Table of Debye temperature and formation energy for crystals that contain silicon

Using SevenNet and SevenNet-l3i5, we calculated the Debye temperature and formation energy for 10 crystals that contain silicon, and the table shows the results.

| crystal | structure | elastic Debye temperature (K) | formation energy (eV/atom) |
|---|---|---|---|
| SiGeSn2 | R3m | 210.9 | 0.125 |
| NiSi2 | fluorite | 271.5 | −0.361 |
| ZrHf3Si8 | Amm2 | 409.1 | −0.592 |
| W3Si4Ge2 | Fmm2 | 415.5 | −0.216 |
| Fe2Si3Ge | I4mm | 433.7 | −0.324 |
| LiNi2Si | P6_3/mmc | 464.0 | −0.413 |
| Lu2Si2O7 | C2/m | 469.2 | −3.279 |
| Mg2SiSnO6 | Cm | 473.3 | −2.285 |
| FeSi | P2_13 | 495.1 | −0.555 |
| LuYSi2O7 | C2/c | 497.8 | −3.247 |

- A higher Debye temperature mostly comes with a lower formation energy.
- Not every crystal fits. W3Si4Ge2 has a Debye temperature of 415.5 K and NiSi2 one of 271.5 K, so the Debye temperature of W3Si4Ge2 is higher. Yet the formation energy of W3Si4Ge2 is higher: −0.216 eV/atom against −0.361 eV/atom.
- Split the table in two. The 3 crystals that contain oxygen average −2.937 eV/atom in formation energy, the others −0.334 eV/atom.
- SiGeSn2 has the highest formation energy in the table, at 0.125 eV/atom, and Lu2Si2O7 the lowest, at −3.279 eV/atom.
- Take LiNi2Si and Lu2Si2O7. Their Debye temperatures are almost equal, at 464.0 K and 469.2 K, while their formation energies, at −0.413 eV/atom and −3.279 eV/atom, are clearly different.